**Films that contain selenium compared by minimum direct gap and ionisation energy**

I calculated the minimum direct gap and ionisation energy for 9 films that contain selenium with PBE, using GPAW, and put the results in the table below. For the geometries, I used structures that had already been relaxed with LDA, a different method.

| crystal | crystal structure | film | minimum direct gap (eV) | ionisation energy (eV) |
|---|---|---|---|---|
| Cd2SeS(100) | Pmn2_1 | 8.3 Å | 1.80 | 5.90 |
| CdHgSeS(11-20) | P3m1 | 8.4 Å | 1.35 | 5.67 |
| LiBSe2(11-20) | P3m1 | 3.5 Å | 2.48 | 5.60 |
| GaTlSe2(100) | I4/mcm | 11.7 Å | 0.58 | 5.44 |
| ScIn3Te2Se2(100) | – | 8 Å, Se at the surface | 1.02 | 5.41 |
| ZnCd2Te2Se(010) | Imm2 | 10.9 Å | 1.24 | 5.10 |
| Ge2Sb2Se5(010) | Cm | 5.6 Å | 0.89 | 4.35 |
| Fe3Se2S4(001) | – | 8 Å, Se at the surface | 0.41 | 4.35 |
| In4Se3(100) | Pnnm | 12.1 Å | 0.34 | 4.20 |

At the top end for minimum direct gap is LiBSe2(11-20) with 2.48 eV. At the bottom is In4Se3(100) with 0.34 eV. There is a general tendency for the ionisation energy to be higher where the minimum direct gap is larger, with some exceptions. A case that breaks the pattern is ZnCd2Te2Se(010). Its minimum direct gap is larger than that of GaTlSe2(100) (1.24 eV vs. 0.58 eV), and still its ionisation energy is lower, 5.10 eV against 5.44 eV for GaTlSe2(100).